Below are maximum gap near the Fermi level and maximum atomic spin moment for 16 point defects in crystals that contain oxygen, as obtained from calculations with HSE06 in the unnamed plane-wave code. Relaxation of the structures had been done separately with PBE.

| crystal | crystal structure | defect | max. gap near the Fermi level (eV) | max. spin moment of an atom (μB) |
|---|---|---|---|---|
| TaAlN2O | Cc | N vacancy (next to 1 Al and 2 Ta), cell of 39 atoms | 1.746 | 0.09 |
| BaTiO3 | P6_3/mmc | In-doped, cell of 30 atoms | 3.026 | 0.13 |
| ZrHfTi2O8 | Pmm2 | In-doped, cell of 24 atoms | 1.666 | 0.77 |
| MgZnO2 | P-4m2 | Zn vacancy, cell of 31 atoms | 2.704 | 0.38 |
| GaBO3 | R-3c | B vacancy, cell of 39 atoms | 2.916 | 0.84 |
| SnSiO4 | P-42_1m | Si vacancy, cell of 23 atoms | 1.924 | 0.63 |
| MnZnO2 | P1 | Zn vacancy (site 1 of 2), cell of 31 atoms | 1.243 | 4.02 |
| NbFeO4 | I-4m2 | Mn-doped, cell of 48 atoms | 2.577 | 4.01 |
| Ba2TaAlO6 | P4/mmm | Ta vacancy, cell of 39 atoms | 3.377 | 0.61 |
| ScAlMgO4 | R3m | Pb-doped, cell of 28 atoms | 2.124 | 0.19 |
| GeSnO4 | P2_1/c | Ge vacancy, cell of 35 atoms | 1.021 | 0.70 |
| Ba2NaCu2AgO4 | P-1 | Pb-doped, cell of 30 atoms | 1.297 | 0.07 |
| ZrO2 | P2_1/c | 25% Ta | 3.898 | 0.31 |
| MgZnW2O8 | P2 | V-doped, cell of 48 atoms | 3.282 | 0.29 |
| SnO2 | P3_121 | 16.7% Ga | 2.573 | 0.46 |
| Na2LiRh3O6 | C2/m | P-doped, cell of 36 atoms | 1.496 | 0.15 |

ZrO2 with 25% Ta has the largest maximum gap near the Fermi level, at 3.898 eV. The Ge vacancy in GeSnO4 has the smallest, at 1.021 eV. Sorting the entries by maximum atomic spin moment does not produce any clear trend in maximum gap near the Fermi level. The maximum atomic spin moment of the Zn vacancy in MnZnO2 (4.02 μB) is close to that of Mn-doped NbFeO4 (4.01 μB), while their maximum gaps near the Fermi level are 1.243 eV and 2.577 eV.